We calculated the formation energy and volume per atom of 12 crystals of space group R3m. The method was PBEsol, and the program was VASP. The results are in the table.

```
crystal      formation energy (eV/atom)  volume per atom (Å³)
HfTi3TaN5                       -1.7810                  9.98
ZrHf2NbO8                       -3.2915                 10.51
Zr2Nb2MoN5                      -1.3304                 10.85
Li2Nb3MnO8                      -2.3594                 11.30
NaNO3                           -1.0298                 12.12
GeSnC2                           0.7137                 14.52
Ti2NiPtSn2                      -0.7129                 18.18
In7As2N5                         0.0935                 18.50
Al3In2As2P3                     -0.3697                 23.35
NaBiSeS                         -0.7470                 24.88
Ga7Sb6As                        -0.1343                 27.71
GePb4Te4Se                      -0.3264                 30.83
```

Formation energy and volume per atom tended to rise together. A higher formation energy usually came with a larger volume per atom. GeSnC2 went against this. Its formation energy was higher than that of NaBiSeS (0.7137 eV/atom against -0.7470 eV/atom). Yet its volume per atom was smaller: 14.52 Å³ against 24.88 Å³. The formation energy was highest for GeSnC2 (0.7137 eV/atom) and lowest for ZrHf2NbO8 (-3.2915 eV/atom).